Set: 8 crystals that contain bismuth. Quantities: maximum atomic spin moment and band gap. Source: RPBE calculations in Quantum ESPRESSO 7.5. Before these calculations, the geometries were relaxed with PBE. Mean atomic mass is a property of the formula, not an output of the calculations.

```
crystal,mean atomic mass (u),max. spin moment of an atom (μB),band gap (eV)
Mn2InBiO6 (R3),52.97,3.499,0.000
NaRu2BiO6 (R3),53.01,1.079,0.000
Mn2BiSbO6 (R3),53.66,3.357,0.000
AlFeBi2O6 (R3),59.68,3.745,1.095
AlFeBi2O6 (Amm2),59.68,3.581,1.204
ScFeBi2O6 (Cm),61.48,3.630,0.855
TiFeBi2O6 (Amm2),61.77,3.174,0.187
FeRuBi2O6 (Cm),67.09,3.519,0.000
```

Top of the range in maximum atomic spin moment: AlFeBi2O6 (R3), 3.745 μB. Bottom: NaRu2BiO6, 1.079 μB. In most cases, where the band gap is larger, the maximum atomic spin moment is larger. Compare TiFeBi2O6 and FeRuBi2O6. TiFeBi2O6 has the larger band gap, 0.187 eV against 0.000 eV. Its maximum atomic spin moment, 3.174 μB, is still smaller than the 3.519 μB of FeRuBi2O6. Mean maximum atomic spin moment: 3.530 μB for the 5 crystals that contain iron, 2.645 μB for the others.